### Crystals of space group P3m1 that contain tellurium: calculated density and maximum zone-centre phonon frequency without LO shift

What follows is a table of 11 crystals of space group P3m1 that contain tellurium together with their density and maximum zone-centre phonon frequency without LO shift, each value calculated with PBE in VASP 6.6.1.

```
crystal     density (g/cm³)  max. phonon at Γ, no LO shift (cm⁻¹)
Pb6TeSe5                6.4                                   142
BeCdTeSe                5.2                                   487
ZnCdHgTe3               6.2                                   169
Zn3TeSeS                4.9                                   293
Zn3HgTe4                6.0                                   182
Mg2Cd2TeS3              3.9                                   350
ZnCdTe2                 5.5                                   164
ZnPb2Te2S               5.9                                   218
CdHgTeS                 6.2                                   239
ZnPbTe2                 5.8                                   170
Ba2TeO                  4.3                                   313
```

Across the table, crystals with a higher density mostly have a lower maximum zone-centre phonon frequency without LO shift, although the link is not strict. The tendency does not hold for CdHgTeS and ZnCdTe2. Here the crystal with the higher density is CdHgTeS (6.2 g/cm³ against 5.5 g/cm³), but the maximum zone-centre phonon frequency without LO shift of CdHgTeS (239 cm⁻¹) is higher than that of ZnCdTe2 (164 cm⁻¹). If the crystals that contain mercury are taken separately, their 3 values of density average 6.1 g/cm³, whereas the others average 5.2 g/cm³. The highest density in this set belongs to Pb6TeSe5 (6.4 g/cm³), and the lowest density belongs to Mg2Cd2TeS3 (3.9 g/cm³).

With PBE, the calculated volumes are usually a little larger than measured, so the densities are a little too low.